I ran PBEsol calculations in Quantum ESPRESSO for 13 crystals of 5 elements and collected their effective hole mass and formation energy in the table below.

| crystal | structure | hole mass (mₑ) | formation energy (eV/atom) |
|---|---|---|---|
| Y2Sc2AlGaN6 | C2 | 0.439 | -1.4250 |
| Y2Sc4GaInN8 | Pm | 0.571 | -1.4640 |
| YSc3GaInN6 | Cm | 0.599 | -1.2979 |
| Ba3Al3SiGe2H3 | R3 | 0.667 | -0.5447 |
| Zr2HfTiS6O2 | C2 | 0.709 | -1.7125 |
| CsRbSI3Br3 | R3m | 0.858 | -0.9270 |
| BaSrTiSnO6 | Pmmm | 1.103 | -2.7660 |
| Rb4KNaAu2O2 | P4/mmm | 1.463 | -0.6602 |
| YSc2Ga4InN8 | I-4m2 | 1.466 | -0.8308 |
| KCd2BO3F2 | R32 | 2.183 | -1.9209 |
| AlInCu2W4O16 | C2 | 2.241 | -1.9788 |
| Mg4Hf2SiGeN8 | P1 | 2.575 | -1.1266 |
| ScFeBiSbO6 | R3 | 5.867 | -1.8161 |

I find the highest formation energy for Ba3Al3SiGe2H3, -0.5447 eV/atom, and the lowest formation energy for BaSrTiSnO6, -2.7660 eV/atom. There is no consistent pattern linking effective hole mass to formation energy among these entries. Crystals that contain oxygen (6 of them) average -1.8091 eV/atom in formation energy, while the remaining ones average -1.0880 eV/atom.